# Computed defect formation energy, maximum gap near the Fermi level, maximum atomic spin moment and outward shift of the neighbours for point defects in crystals that contain barium

In the unnamed code, with r2SCAN, the defect formation energy, maximum gap near the Fermi level, maximum atomic spin moment and outward shift of the neighbours were calculated for 7 point defects in crystals that contain barium, and the table reports the results.

```
crystal	crystal structure	defect	defect formation energy (eV)	max. gap near the Fermi level (eV)	max. spin moment of an atom (μB)	mean outward shift of neighbours (Å)
BaS2	C2/c	Ba vacancy, cell of 23 atoms	2.1	1.69	0.1	0.037
BaAl2B2O7	R32	Ba vacancy, cell of 47 atoms	11.2	5.22	0.2	0.126
Ba2SrTi3O9	Pm	Ba vacancy (site 1 of 2), cell of 29 atoms	9.7	2.29	0.2	0.024
Ba3ZrSn2O9	P-3m1	Sn vacancy, cell of 44 atoms	12.1	3.39	0.6	0.158
Ba3Zr2O7	I4/mmm	Zr vacancy, cell of 23 atoms	16.9	2.58	0.9	0.109
Ba3SrMo4O16	P1	Mo vacancy (site 3 of 4), cell of 23 atoms	12.6	1.35	0.9	-0.042
BaMn2Sb2	I4/mmm	Ba vacancy, cell of 24 atoms	4.0	0.63	4.1	0.025
```

The outward shift of the neighbours ranges from −0.042 Å for the Mo vacancy in Ba3SrMo4O16 to 0.158 Å for the Sn vacancy in Ba3ZrSn2O9. Where the outward shift of the neighbours is larger, the maximum gap near the Fermi level is usually larger too. The tendency does not hold for the Ba vacancy in BaS2 and the Ba vacancy in Ba2SrTi3O9. Of the two, the Ba vacancy in BaS2 has the larger outward shift of the neighbours (0.037 Å against 0.024 Å), while its maximum gap near the Fermi level is smaller: 1.69 eV against 2.29 eV. For the defects, which are neutral, the energies assume that atoms are exchanged with the pure elements.